**Calculated mean nearest-neighbour distance and surface energy of films with (110) faces**

For 10 films with (110) faces we calculated the mean nearest-neighbour distance and surface energy with MACE-MPA-0 in MACE 0.3.16. The values are set out in the following table.

| crystal | crystal structure | film | mean nearest-neighbour distance (Å) | surface energy (J/m²) |
|---|---|---|---|---|
| ScTaO4(110) | P2/c | 11.0 Å | 1.9262 | 1.33 |
| CdO(110) | zinc blende | 7.3 Å | 2.1652 | 0.71 |
| CrCo(110) | P4/mmm | 8.6 Å | 2.4528 | 2.84 |
| TiNbGe4(110) | F222 | 6.5 Å | 2.5892 | 1.46 |
| Ni2PdPt(110) | Pmmm | 8.7 Å | 2.5934 | 1.65 |
| ScTaAlGa(110) | Pmm2 | 4.7 Å | 2.7309 | 1.36 |
| TiAl(110) | Pmmm | 9.5 Å | 2.7580 | 1.27 |
| CrAu4(110) | I4/m | 9.2 Å | 2.8039 | 0.97 |
| ZrHfZn(110) | I4mm | 4.5 Å | 2.8680 | 1.50 |
| LaSe(110) | rock salt | 12.8 Å | 2.9965 | 0.84 |

For mean nearest-neighbour distance, the extremes are LaSe(110) at 2.9965 Å and ScTaO4(110) at 1.9262 Å, the former being the largest and the latter the smallest in the table. Comparing mean nearest-neighbour distance with surface energy across the table shows no obvious pattern.